The table below holds the gap between filled and empty levels and defect formation energy of 8 tellurium vacancies. All values were calculated with PBE+D3(BJ) in SIESTA 5.4.2.

| crystal | crystal structure | defect | gap between filled and empty levels (eV) | defect formation energy (eV) |
|---|---|---|---|---|
| GaIn3Te2Se2 | P3m1 | Te vacancy (next to 3 Ga), cell of 31 atoms | 0.13 | 2.6 |
| Ga3InTe2Se2 | P3m1 | Te vacancy (next to 3 Ga), cell of 31 atoms | 0.00 | 2.4 |
| Hg3Te2Se | P3m1 | Te vacancy (site 1 of 2), cell of 23 atoms | 0.09 | 2.3 |
| Sb4Te5Se | R-3m | Te vacancy (site 1 of 3), cell of 29 atoms | 0.16 | 1.7 |
| Sb2Te2Se | R-3m | Te vacancy, cell of 34 atoms | 0.17 | 1.7 |
| BiSb3Te6 | R3m | Te vacancy (site 5 of 6), cell of 29 atoms | 0.11 | 1.6 |
| Sb4Te3Se3 | Pm | Te vacancy (site 1 of 6), cell of 39 atoms | 0.34 | 1.4 |
| Ga8Te3Se3S2 | P3m1 | Te vacancy (site 1 of 3), cell of 47 atoms | 0.43 | 1.4 |

For the 4 crystals that contain antimony, the defect formation energy averages 1.6 eV. The remaining crystals average 2.2 eV. The defect formation energy and the gap between filled and empty levels tend to move in opposite directions across the table. A counterexample is the Te vacancy in GaIn3Te2Se2, whose defect formation energy of 2.6 eV is higher than the 2.3 eV of the Te vacancy in Hg3Te2Se, while its gap between filled and empty levels, 0.13 eV, is larger than the 0.09 eV found for the Te vacancy in Hg3Te2Se.

The defects are neutral, and their energies refer to atoms exchanged with the pure elements.